Calculated values of Young's modulus, formation energy and mean nearest-neighbour distance: crystals of space group I4/mmm

For each of the 15 crystals of space group I4/mmm below, the Young's modulus, formation energy and mean nearest-neighbour distance were calculated with PET-OMat-S, using UPET.

\begin{tabular}{lrrr}
\hline
crystal & Young's modulus (GPa) & formation energy (eV/atom) & mean nearest-neighbour distance (Å) \\
\hline
LaYB8C4 & 212.6 & 0.03 & 1.770 \\
Co2Ni5Pt & 249.3 & -0.01 & 2.534 \\
Ti2TaW5 & 135.8 & -0.02 & 2.767 \\
Ni8Cu2Ag2SnSb3 & 88.4 & -0.05 & 2.594 \\
Mn2FeCoNi12 & 234.3 & -0.08 & 2.483 \\
Ga2Fe9Ge & 119.1 & -0.09 & 2.476 \\
CoNi2Sn6 & 77.3 & -0.14 & 2.693 \\
Al3Fe4 & 161.4 & -0.23 & 2.486 \\
MnFeNi2Pt4 & 225.7 & -0.27 & 2.674 \\
ThRu2Sn2 & 85.8 & -0.27 & 2.772 \\
Na5Cd2As3 & 45.7 & -0.34 & 2.957 \\
Cs5Sr2Bi3 & 17.4 & -0.51 & 3.837 \\
HfTaGe & 189.0 & -0.57 & 2.753 \\
Sc4InN5 & 314.4 & -1.50 & 2.242 \\
YSc2N3 & 319.0 & -1.85 & 2.233 \\
\hline
\end{tabular}

As a rule, though not always, a larger mean nearest-neighbour distance comes with a lower Young's modulus. MnFeNi2Pt4 and Ga2Fe9Ge run against this trend. The mean nearest-neighbour distance of MnFeNi2Pt4 is larger (2.674 Å versus 2.476 Å), while its Young's modulus is higher (225.7 GPa versus 119.1 GPa). YSc2N3 has the highest Young's modulus in the table, at 319.0 GPa, while Cs5Sr2Bi3 has the lowest, at 17.4 GPa. Averaged over the 3 crystals that contain tin, the Young's modulus is 83.8 GPa, compared with 185.3 GPa for the others. A similar mean nearest-neighbour distance does not guarantee a similar Young's modulus: CoNi2Sn6 and MnFeNi2Pt4 have a mean nearest-neighbour distance of 2.693 Å and 2.674 Å, but a Young's modulus of 77.3 GPa and 225.7 GPa. Calculations of this kind do not show whether all of these crystals can be made, and some exist only on paper.